Table of Poisson's ratio and Young's modulus for crystals that contain aluminium

The Poisson's ratio and Young's modulus given below were computed for 8 crystals that contain aluminium at the SevenNet-0 level, with SevenNet used for all runs.

| crystal | Poisson's ratio | Young's modulus (GPa) |
|---|---|---|
| Sc7AlN8 (C2/m) | 0.27 | 269 |
| Mg3Sc2Al3InO12 (Cm) | 0.32 | 169 |
| Al4In4P7N (Cm) | 0.32 | 75 |
| Al2In3As4P (R3m) | 0.33 | 51 |
| Al3AsN2 (P3m1) | 0.34 | 113 |
| Zr10Al3Sn3 (P-62m) | 0.35 | 84 |
| TiAl (P4/mmm) | 0.40 | 69 |
| Al5CoCuPt2Ir (Pm) | 0.45 | 46 |

The highest Poisson's ratio in the table is found for Al5CoCuPt2Ir (0.45), and the lowest Poisson's ratio for Sc7AlN8 (0.27). A higher Young's modulus mostly goes together with a lower Poisson's ratio in this table. Exceptions exist, such as Al3AsN2 compared with Al4In4P7N. The Young's modulus of Al3AsN2 (113 GPa) is higher than that of Al4In4P7N (75 GPa), but its Poisson's ratio (0.34) is higher than 0.32. Averaged over the 3 crystals that contain nitrogen, the Poisson's ratio comes to 0.31, while the other crystals give a mean of 0.37.